### Films with (311) faces: band gap, ionisation energy and electron affinity

For 7 films with (311) faces, r2SCAN calculations in the unnamed code yield the band gap, ionisation energy and electron affinity shown in the table.

```
crystal,crystal structure,film,band gap (eV),ionisation energy (eV),electron affinity (eV)
Li2O(311),antifluorite,5.5 Å,2.62,3.781,1.16
Mg2Si(311),antifluorite,22.9 Å,0.22,3.830,3.61
MoO2(311),fluorite,8.9 Å,0.83,4.889,4.06
Cu2O(311),Pn-3m,3.8 Å,0.64,4.956,4.32
Si(311),diamond,"6.6 Å, H-capped",2.05,5.391,3.34
SrF2(311),fluorite,10.6 Å,6.17,7.226,1.06
CaF2(311),fluorite,6.5 Å,6.93,8.371,1.44
```

A larger band gap usually goes with a smaller electron affinity in this set. MoO2(311) and Mg2Si(311) go the other way. MoO2(311) has the larger band gap, 0.83 eV against 0.22 eV, and still its electron affinity is larger, 4.06 eV against 3.61 eV. The 3 crystals that contain oxygen have a mean band gap of 1.36 eV, the others 3.84 eV. CaF2(311) tops the table in band gap with 6.93 eV. Mg2Si(311) sits at the bottom with 0.22 eV.